# Density and volume per atom calculated for crystals that contain copper

We calculated the density and volume per atom of 17 crystals that contain copper with PBE in VASP 6.6.1. The results are collected in the table.

```
crystal	structure	density (g/cm³)	volume per atom (Å³)
MnCd2Cu	P4/mmm	8.27	17.24
TiNbAl2Cu4	P4/mmm	6.65	14.01
CuAu2Ge3	P-3m1	9.98	18.73
Al2CoCu2	R3m	6.06	13.16
CuRh2Mo2	I4mm	10.71	14.31
MnCuSe2	R-3m	6.34	18.10
CoCuSi4	R-3m	4.71	13.78
Ta4Al8Cu3Pt	Immm	8.74	15.73
Cu2AuAsSe4	P-42m	6.27	23.68
Al3NiCuRu3	Amm2	8.03	13.09
AlCu2Ag2	R3m	8.08	15.20
AlGa3Cu4O8	P-3m1	5.76	11.13
Co7Cu	Cmm2	9.01	10.96
GaCu6Sn	P-6m2	8.62	13.72
GaCu7	P2/m	8.61	12.40
CuPt2O3	I4/mmm	11.89	11.68
Al4CuPtIr2	Pm	10.83	14.39
```

Cu2AuAsSe4 shows the largest volume per atom in the table, 23.68 Å³, while Co7Cu shows the smallest, 10.96 Å³. No clear link between the density and the volume per atom is apparent in these data. Density is obtained as the mean atomic mass over the volume per atom. For masses in u and volumes in Å³, the factor 1.6605 converts the result to g/cm³.